**Density and mean nearest-neighbour distance calculated for crystals of four elements**

Unnamed-code calculations at the PBE level were carried out for 11 crystals of four elements, and the resulting density and mean nearest-neighbour distance are tabulated below. Mean atomic masses are obtained from the formulas alone and were not calculated.

```
crystal      structure  density (g/cm³)  mean atomic mass (u)  mean nearest-neighbour distance (Å)
Sr2ZrTiO6         Pmm2             5.00                    41                               2.0867
Al2Ga3SbN6        P3m1             5.26                    39                               1.9644
FeCuSeO           P3m1             5.67                    54                               2.0949
SiGe2SnO8         P2/m             5.83                    35                               1.8840
Zn4Cu4AsP3       P-43m             5.99                    57                               2.4623
Y2HfNbO7            Cm             6.12                    51                               2.0820
La2AlRuO6       P4/mmm             7.03                    50                               2.0797
AlGa3In2N6        C2/m             7.12                    46                               2.1179
TiPdRu2Si2       P-6m2             8.10                    69                               2.5184
Pd3PtSi2Ge2       Amm2             9.64                    89                               2.5254
CoNiCuRh            C2             9.70                    71                               2.5032
```

Among the crystals listed, CoNiCuRh has the highest density, at 9.70 g/cm³, and Sr2ZrTiO6 the lowest, at 5.00 g/cm³. Where the mean atomic mass is higher, the density is, as a rule, higher too. Against this trend, the density of FeCuSeO (5.67 g/cm³) is lower than that of AlGa3In2N6 (7.12 g/cm³), even though the mean atomic mass of FeCuSeO (54 u) is higher than that of AlGa3In2N6 (46 u). Although the atoms of FeCuSeO are heavier on average than those of AlGa3In2N6, the density of FeCuSeO is lower. More room is taken up per atom in FeCuSeO, 15.701 Å³ compared with 10.681 Å³, and density is the mean atomic mass divided by the volume per atom. A further exception is given by Sr2ZrTiO6 and SiGe2SnO8. The mean atomic mass of Sr2ZrTiO6 (41 u) is higher than that of SiGe2SnO8 (35 u), yet the density of Sr2ZrTiO6 (5.00 g/cm³) is lower than that of SiGe2SnO8 (5.83 g/cm³). Density is given by the mean atomic mass divided by the volume per atom. For Sr2ZrTiO6, the heavier atoms are more than offset by a volume per atom of 13.618 Å³, against 9.976 Å³ for SiGe2SnO8, so Sr2ZrTiO6 is less dense than SiGe2SnO8. When the 5 crystals that contain oxygen are taken separately, their mean density is 5.93 g/cm³, against 7.63 g/cm³ for all others.

It cannot be concluded from calculations of this kind that all of these crystals can be made. Some exist only on paper.